### Results for crystals that contain bromine: elastic constant C13, Young's modulus and transverse speed of sound

Here you will find 12 crystals that contain bromine together with their elastic constant C13, Young's modulus and transverse speed of sound. Every value comes from a PBE calculation run in VASP 6.6.1.

| crystal | structure | C13 (GPa) | Young's modulus (GPa) | transverse speed of sound (km/s) |
|---|---|---|---|---|
| ScV2BrN2 | P-6m2 | 83 | 175 | 3.5 |
| Li6BrClO2 | P4/mmm | 32 | 90 | 3.8 |
| CuBr | wurtzite | 31 | 32 | 1.5 |
| Mg2PBr | P3m1 | 22 | 50 | 2.6 |
| RbPb2PBr2 | P-6m2 | 18 | 33 | 1.5 |
| RbScPBr | R3m | 17 | 42 | 2.2 |
| NaLiBrCl | R3m | 15 | 29 | 2.0 |
| Mg4PBr5 | P-62m | 13 | 27 | 1.8 |
| Rb2Na2PBr | P4mm | 11 | 19 | 1.6 |
| Mg2AsBr | R3m | 9 | 25 | 1.8 |
| CsCaIBr2 | P4/mmm | 7 | 24 | 1.6 |
| Cs2BrCl | P4/mmm | 5 | 18 | 1.3 |

Looking at elastic constant C13 and Young's modulus side by side, most crystals with a higher elastic constant C13 also show a higher Young's modulus. The trend does not hold for CuBr and RbScPBr. CuBr has a higher elastic constant C13 than RbScPBr (31 GPa and 17 GPa). Its Young's modulus of 32 GPa is still lower than the 42 GPa of RbScPBr. If you sort by Young's modulus, ScV2BrN2 comes out on top with 175 GPa, while Cs2BrCl sits at the bottom with 18 GPa.